### Elastic constant C44, elastic constant C13, elastic constant C12 and maximum zone-centre phonon frequency without LO shift for a set of crystals that contain zirconium

Each row is one of 17 crystals that contain zirconium. The columns give the elastic constant C44, elastic constant C13, elastic constant C12 and maximum zone-centre phonon frequency without LO shift. These are calculated values, obtained with PET-OMat-S in UPET.

```
crystal     structure  C44 (GPa)  C13 (GPa)  C12 (GPa)  max. phonon at Γ, no LO shift (cm⁻¹)
ZrMoTe8          P422       11.8          5       10.2                                   209
LiZr4AlC2       P-6m2       12.6         24       57.4                                   557
Zr3Nb2Al          R32       18.8         89      608.0                                   295
ZrSiS4           R-3m       24.4         60      112.6                                   413
Zr3Hf2Al          R32       42.5         75       64.8                                   292
BaZrAl6        P4/mmm       43.2         34       42.6                                   265
Zr2FeNi3         R-3m       54.6        100       65.0                                   318
Zr3CN             R3m       61.3         81       86.9                                   539
ZrCuPb       P6_3/mmc       62.5         69       75.2                                   180
Zr2Co2BiSb        R3m       87.0         78       61.9                                   231
Zr2HfTiN4      P4/mmm      105.8        118      119.9                                   513
Zr3Al2W3C4      P-3m1      133.2        127      102.0                                   663
Zr3HfN4          R-3m      159.4        170      144.9                                   511
ZrHf3CN3          R3m      163.3        152      135.5                                   594
ZrHf2C2N         P3m1      172.5        130      123.4                                   630
ZrTi4V2N7         R3m      174.4        196      167.8                                   587
Zr3CrMo4N8       P3m1      177.0        215      135.5                                   567
```

Sorting by elastic constant C13 roughly sorts by elastic constant C44 too. Crystals with a higher elastic constant C13 mostly have a higher elastic constant C44. Zr3Nb2Al is an exception. Its elastic constant C13 is higher than that of ZrCuPb (89 GPa against 69 GPa). Yet its elastic constant C44 is lower: 18.8 GPa against 62.5 GPa. Zr2FeNi3 and Zr2Co2BiSb are another exception. Zr2FeNi3 has the higher elastic constant C13 (100 GPa against 78 GPa), but its elastic constant C44 is lower: 54.6 GPa against 87.0 GPa. The highest elastic constant C44 belongs to Zr3CrMo4N8 (177.0 GPa). The lowest elastic constant C44 belongs to ZrMoTe8 (11.8 GPa).